# Results for crystals of space group C2: density, effective hole mass and volume per atom

The table lists density, effective hole mass and volume per atom for 10 crystals of space group C2, calculated with PBE in VASP. The column for mean atomic mass is taken from the formula, not from the calculations.

| crystal | mean atomic mass (u) | density (g/cm³) | hole mass (mₑ) | volume per atom (Å³) |
|---|---|---|---|---|
| RbTlBi2O4 | 96.5 | 6.912 | 1.606 | 23.2 |
| LaLuTa2O8 | 67.0 | 8.549 | 1.984 | 13.0 |
| LaTa2AlS8 | 65.4 | 4.647 | 0.524 | 23.4 |
| Ga3In2P5 | 59.4 | 4.299 | 0.165 | 22.9 |
| YScTaNbO8 | 44.6 | 6.220 | 2.012 | 11.9 |
| Si2GeSn3N8 | 42.6 | 5.581 | 1.577 | 12.7 |
| YSc2AlGaInN6 | 39.5 | 5.643 | 0.424 | 11.6 |
| SiGe2SnO8 | 35.0 | 3.545 | 3.685 | 16.4 |
| Sc2Al2GaInN6 | 34.4 | 5.407 | 0.539 | 10.6 |
| LuB3O6 | 30.3 | 4.049 | 2.463 | 12.4 |

Knowing the effective hole mass of a crystal in this table tells little about its mean atomic mass. RbTlBi2O4 and Si2GeSn3N8 have nearly the same effective hole mass (1.606 mₑ and 1.577 mₑ) but clearly different mean atomic masses: 96.5 u and 42.6 u. A mean effective hole mass of 2.350 mₑ holds for the 5 crystals that contain oxygen, compared with 0.646 mₑ for the others. For the effective hole mass, the two ends of the table are Ga3In2P5 at 0.165 mₑ and SiGe2SnO8 at 3.685 mₑ.